With MACE-MPA-0 in MACE, the density, transverse speed of sound and elastic constant C12 were calculated for 8 crystals of four elements. The table collects the results.

```
crystal     structure  density (g/cm³)  transverse speed of sound (km/s)  C12 (GPa)
Zn2HgSeS2        P3m1            5.614                               1.9         33
Zn3HgTe2S2       P3m1            5.633                               1.4         34
In8As4P3N         R3m            5.203                               2.1         44
In6Sb2P3N        P3m1            5.229                               1.7         50
MgGa4CdO8         R3m            5.698                               3.1        122
TaAlPb2O6       Fm-3m            9.510                               2.9        128
LuScIn2O6       P-3m1            6.627                               2.9        149
TiNbPC         P4/mmm            5.950                               4.4        228
```

Across the table, a higher elastic constant C12 is mostly found in crystals whose density is higher. For Zn2HgSeS2 and In8As4P3N the tendency is reversed: density 5.614 g/cm³ against 5.203 g/cm³, elastic constant C12 33 GPa against 44 GPa, so Zn2HgSeS2 has the higher density but the lower elastic constant C12.

Zn3HgTe2S2 and In6Sb2P3N form a further exception. The density of Zn3HgTe2S2, 5.633 g/cm³, is higher than the 5.229 g/cm³ of In6Sb2P3N, whereas the elastic constant C12 of Zn3HgTe2S2, 34 GPa, is lower than the 50 GPa of In6Sb2P3N. For the crystals that contain oxygen, 3 in number, the mean density is 7.278 g/cm³. The rest come to 5.526 g/cm³.